Calculated here with revPBE in GPAW: electron affinity and minimum direct gap of 8 films with (001) faces, one row per crystal. Relaxation of the structures was done separately, with PBEsol, ahead of these runs.

| crystal | crystal structure | film | electron affinity (eV) | minimum direct gap (eV) |
|---|---|---|---|---|
| Sc3Al2N5(001) | – | 11 Å, Al at the surface | 4.93 | 0.298 |
| SnTe(001) | rock salt | 9.4 Å | 3.59 | 0.356 |
| Sc3In2N5(001) | – | 11 Å, In at the surface | 3.59 | 0.369 |
| Si(001) | C2/m | 7.9 Å, H-capped | 3.86 | 1.293 |
| Al3In2N5(001) | – | 10 Å, In at the surface | 1.60 | 1.434 |
| PbS(001) | rock salt | 5.9 Å | 2.59 | 1.663 |
| SiGeN2O(001) | P2_1 | 9.6 Å | 3.40 | 3.029 |
| AlN(001) | – | 10 Å, Al at the surface | 1.32 | 3.313 |

Sorting by electron affinity roughly reverses the order by minimum direct gap, with a larger electron affinity usually meaning a smaller minimum direct gap. An exception is SiGeN2O(001) against Al3In2N5(001). Its electron affinity is larger (3.40 eV against 1.60 eV), yet its minimum direct gap is larger (3.029 eV against 1.434 eV). Range of minimum direct gap: from 0.298 eV for Sc3Al2N5(001) up to 3.313 eV for AlN(001).